The table below contains 10 films that contain sodium. For each of them it gives the band gap, surface energy and work function, which were calculated with PBEsol using VASP 6.6.1.

| crystal | crystal structure | film | band gap (eV) | surface energy (J/m²) | work function (eV) |
|---|---|---|---|---|---|
| NaPb(110) | P4/mmm | 11.9 Å | 0.00 | 0.35 | 3.18 |
| NaGa4(100) | I4/mmm | 6.3 Å | 0.00 | 0.73 | 3.88 |
| NaScCdHg(110) | P4mm | 4.9 Å | 0.00 | 0.72 | 3.06 |
| NaSi2(001) | P4_132 | 4.8 Å | 0.00 | 0.68 | 3.55 |
| Na6ZnGe2(010) | C2/m | 7.8 Å | 0.00 | 0.47 | 3.09 |
| Na2MgSn(10-10) | P6_3/mmc | 13.0 Å | 0.00 | 0.76 | 3.29 |
| NaCo2AgO4(010) | C2/m | 7.2 Å | 0.00 | 1.47 | 3.80 |
| Na2HgSn(110) | F-43m | 7.6 Å | 0.00 | 0.39 | 2.54 |
| NaRhO2(11-20) | R-3m | 7.8 Å | 0.00 | 1.92 | 3.65 |
| NaMoSO(11-20) | R3m | 7.6 Å | 0.00 | 0.23 | 2.73 |

Crystals with a higher surface energy mostly have a larger work function as well, though not in every case. NaScCdHg(110) and NaPb(110) go against this tendency. The surface energy of NaScCdHg(110) (0.72 J/m²) is higher than that of NaPb(110) (0.35 J/m²), yet its work function (3.06 eV) is smaller than the work function of NaPb(110) (3.18 eV). A further exception is NaRhO2(11-20) compared with NaGa4(100): NaRhO2(11-20) has the higher surface energy (1.92 J/m² against 0.73 J/m²), yet its work function of 3.65 eV is smaller than the 3.88 eV found for NaGa4(100). Among the crystals, 3 contain oxygen. Their mean surface energy is 1.21 J/m², compared with 0.59 J/m² for the others.